## Table of minimum direct gaps for crystals of three elements

For 12 crystals of three elements, we calculated the minimum direct gaps with optB86b-vdW+U in VASP, and the results are gathered in the table below. All structures had first been relaxed with r2SCAN, and the calculations were then done on those structures. The mean atomic mass is not a calculated result. It follows directly from the chemical formula.

\begin{tabular}{lrrr}
\hline
crystal & structure & mean atomic mass (u) & minimum direct gap (eV) \\
\hline
Mg2ZnO3 & P-3m1 & 27.0 & 2.8 \\
Mg2ZnO3 & P6\_3/mmc & 27.0 & 2.9 \\
Mg2ZnO3 & P-6m2 & 27.0 & 2.8 \\
TiMnO3 & R3c & 30.2 & 2.5 \\
TiWO5 & Pm & 44.5 & 1.6 \\
TaVO5 & Cmcm & 44.6 & 1.3 \\
TaNbO5 & Cmcm & 50.6 & 1.3 \\
TaSbO5 & Cmcm & 54.7 & 1.2 \\
CuSbS2 & Pnma & 62.4 & 1.0 \\
ZnCd5S6 & P3m1 & 68.3 & 1.1 \\
ZnCd5Se6 & P3m1 & 91.8 & 0.5 \\
ZnCd5Te6 & P3m1 & 116.1 & 0.6 \\
\hline
\end{tabular}

For the minimum direct gap, the two extremes are Mg2ZnO3 (P6_3/mmc), at 2.9 eV, and ZnCd5Se6, at 0.5 eV. There is a general tendency for the mean atomic mass to be lower in crystals whose minimum direct gap is larger. An exception appears with ZnCd5S6 and CuSbS2. The mean atomic mass of ZnCd5S6 is higher (68.3 u, against 62.4 u for CuSbS2), even though ZnCd5S6 has the larger minimum direct gap (1.1 eV, against 1.0 eV).